### Crystals that contain bismuth: static permittivity, electronic permittivity and band gap

Using the unnamed code with PBEsol, static permittivity, electronic permittivity and band gap were computed for 6 crystals that contain bismuth, and these values make up the table below. Only the mean atomic mass was obtained without calculation, simply from the formula.

| crystal | static relative permittivity | electronic relative permittivity | mean atomic mass (u) | band gap (eV) |
|---|---|---|---|---|
| Ba2TaBiO6 (C2/m) | 79.0 | 5.68 | 76 | 2.4 |
| Li3BiTe3 (R3c) | 14.4 | 8.98 | 88 | 1.4 |
| NaTi2BiO6 (R3) | 74.4 | 6.67 | 42 | 2.7 |
| Lu2VBiO8 (I-4) | 29.1 | 5.96 | 61 | 1.6 |
| Ba2ScBiO6 (R-3) | 29.3 | 5.18 | 62 | 1.9 |
| NaZr2BiO6 (R3) | 33.6 | 5.27 | 51 | 3.2 |

Of all entries, NaZr2BiO6 shows the largest band gap (3.2 eV), while Li3BiTe3 shows the smallest (1.4 eV). As a rule, though not without exceptions, a higher static permittivity goes together with a larger band gap in this table. Compare Ba2TaBiO6 with NaZr2BiO6. With 79.0 against 33.6, Ba2TaBiO6 has the higher static permittivity, and still its band gap is smaller: 2.4 eV against 3.2 eV.